## Crystals that contain zirconium: formation energy, density and mean nearest-neighbour distance

The following values are calculated, not measured: formation energy, density and mean nearest-neighbour distance for 12 crystals that contain zirconium, obtained with RPBE in SIESTA 5.4.2.

\begin{tabular}{lrrrr}
\hline
crystal & structure & formation energy (eV/atom) & density (g/cm³) & mean nearest-neighbour distance (Å) \\
\hline
ZrHfO4 & Pmc2\_1 & -3.2797 & 4.28 & 2.01 \\
ZrO2 & P4\_2/mnm & -3.4103 & 5.12 & 2.13 \\
LiLaZrHfO6 & I-4 & -3.0891 & 6.17 & 2.18 \\
ZrHfTi3N5 & Imm2 & -1.7228 & 7.38 & 2.19 \\
Zr3HfTiN5 & Imm2 & -1.7439 & 8.00 & 2.25 \\
Zr2TiTaN4 & P4/mmm & -1.5250 & 8.49 & 2.25 \\
ZrNbCl6 & Fm-3m & -1.4503 & 2.69 & 2.47 \\
ZrTi3Si8 & Pmm2 & -0.5460 & 4.16 & 2.54 \\
ZrP & P6\_3/mmc & -1.4133 & 5.35 & 2.63 \\
Zr3Mo2Si3 & P6\_3/mcm & -0.7054 & 6.56 & 2.70 \\
ZrHfSi2 & Pmmm & -0.4889 & 7.34 & 2.73 \\
Zr2NiPt & P4/mmm & -0.6411 & 10.04 & 2.84 \\
\hline
\end{tabular}

Of the crystals listed, Zr2NiPt has the largest mean nearest-neighbour distance, at 2.84 Å, while ZrHfO4 has the smallest, at 2.01 Å. The mean nearest-neighbour distance and the formation energy broadly rise together. Crystals with a larger mean nearest-neighbour distance mostly also have a higher formation energy. Compare Zr3Mo2Si3 with ZrTi3Si8. The mean nearest-neighbour distance is 2.70 Å for Zr3Mo2Si3 and 2.54 Å for ZrTi3Si8, so it is larger for Zr3Mo2Si3, yet the formation energy of Zr3Mo2Si3, -0.7054 eV/atom, is lower than the -0.5460 eV/atom of ZrTi3Si8. Although the mean nearest-neighbour distance is almost identical for LiLaZrHfO6 (2.18 Å) and ZrHfTi3N5 (2.19 Å), the formation energy differs markedly: -3.0891 eV/atom against -1.7228 eV/atom.